Band gap, surface energy and electron affinity for a set of films that contain antimony

This section reports band gap, surface energy and electron affinity of 10 films that contain antimony, computed with r2SCAN in the unnamed plane-wave code.

| crystal | crystal structure | film | band gap (eV) | surface energy (J/m²) | electron affinity (eV) |
|---|---|---|---|---|---|
| Ga5Sb3As2(100) | Imm2 | 8.4 Å | 1.025 | 0.58 | 3.888 |
| InSb(110) | zinc blende | 13.9 Å | 0.795 | 0.44 | 3.943 |
| GaInSbAs(11-20) | R3m | 8.5 Å | 1.053 | 0.37 | 3.902 |
| Al5SbAs3P(11-20) | R3m | 6.1 Å | 0.404 | 0.83 | 4.954 |
| In3SbAsP(100) | Imm2 | 4.4 Å | 1.266 | 0.45 | 3.686 |
| AlInSbAs(11-20) | P3m1 | 10.8 Å | 1.228 | 0.53 | 3.981 |
| GaHgSbTe(11-20) | R3m | 8.9 Å | 0.982 | 0.29 | 4.062 |
| In4CdSb4S(11-20) | R3m | 9.1 Å | 1.213 | 0.38 | 3.749 |
| RbGaSbH(11-20) | P3m1 | 6.5 Å | 1.418 | 0.39 | 2.539 |
| KNa2SbS4(001) | I-42m | 11.7 Å | 2.737 | 0.22 | 3.701 |

The electron affinity and the band gap broadly move in opposite directions: a larger electron affinity usually comes with a smaller band gap. The tendency does not hold for AlInSbAs(11-20) compared with Ga5Sb3As2(100). With a larger electron affinity (3.981 eV, against 3.888 eV for Ga5Sb3As2(100)), AlInSbAs(11-20) has a larger band gap, 1.228 eV against 1.025 eV.